# Calculated volume per atom and density for crystals that contain lithium

This table collects calculated volume per atom and density for 15 crystals that contain lithium, obtained with MACE-MPA-0 in MACE 0.3.16. The mean atomic mass in the table is not a calculated result but follows directly from the formula.

```
crystal                    mean atomic mass (u)  volume per atom (Å³)  density (g/cm³)
LiGaO2 (I4_1/amd)                            27                  8.98              5.0
LiTiO2 (P-3m1)                               22                  9.47              3.8
Li3PO4 (Pmn2_1)                              14                 10.16              2.4
Li2ZrTeO6 (R3)                               33                 11.28              4.8
LiOsGe2O6 (Fm-3m)                            44                 11.45              6.4
Na2Li2Ta3NbO12 (R3)                          44                 11.77              6.3
Li2SbOF5 (P3_1)                              27                 11.88              3.8
LiNbO3 (cubic perovskite)                    30                 12.75              3.9
LiZn2Ni (Heusler)                            49                 12.82              6.4
LiLaHf3PbO9 (P3m1)                           69                 14.26              8.0
LiBe2SiGe (P4/nmm)                           25                 14.31              2.9
Li2PtSb (F-43m)                              83                 15.86              8.7
LiHS (Pmc2_1)                                13                 16.03              1.4
Li4Sc2BiSbS8 (P-1)                           44                 19.70              3.7
LiTeH (Pmc2_1)                               45                 23.10              3.2
```

Among these crystals, the density is highest for Li2PtSb (8.7 g/cm³) and lowest for LiHS (1.4 g/cm³). As a tendency, the mean atomic mass increases with the density, so crystals with a higher density mostly show a higher mean atomic mass. Compared with LiTeH, LiGaO2 has a higher density (5.0 g/cm³ against 3.2 g/cm³) but a lower mean atomic mass (27 u against 45 u), which runs against the trend. The atoms of LiTeH take up more room than those of LiGaO2, at 23.10 Å³ against 8.98 Å³. This is why LiTeH is the less dense of the two, even though its atoms are heavier.